In the table, calculated values of the lattice parameter a and bulk modulus are given for 9 crystals of space group R3m. The calculations were performed with VASP at the r2SCAN+rVV10 level. Unlike the other quantities, the mean atomic mass follows from the composition alone and was not obtained from the calculations.

```
crystal	mean atomic mass (u)	a (Å)	bulk modulus (GPa)
InBSbP	69.6	3.9161	79.81
HfSeS	96.5	3.5847	40.66
MoTeSe	100.8	3.4296	45.30
MoTeS	85.2	3.3578	51.14
MoAsBr	83.6	3.2896	51.02
ReSeS	99.1	3.2188	32.10
BP	20.9	3.1990	70.91
WS2	82.7	3.1687	60.74
BN	12.4	2.5021	148.10
```

A tendency is observed for the mean atomic mass to be lower where the bulk modulus is higher. InBSbP goes against this: its bulk modulus is higher than that of BP (79.81 GPa against 70.91 GPa), yet its mean atomic mass is higher (69.6 u against 20.9 u). The 3 crystals that contain boron have a mean bulk modulus of 99.61 GPa, while the mean for the others is 46.83 GPa.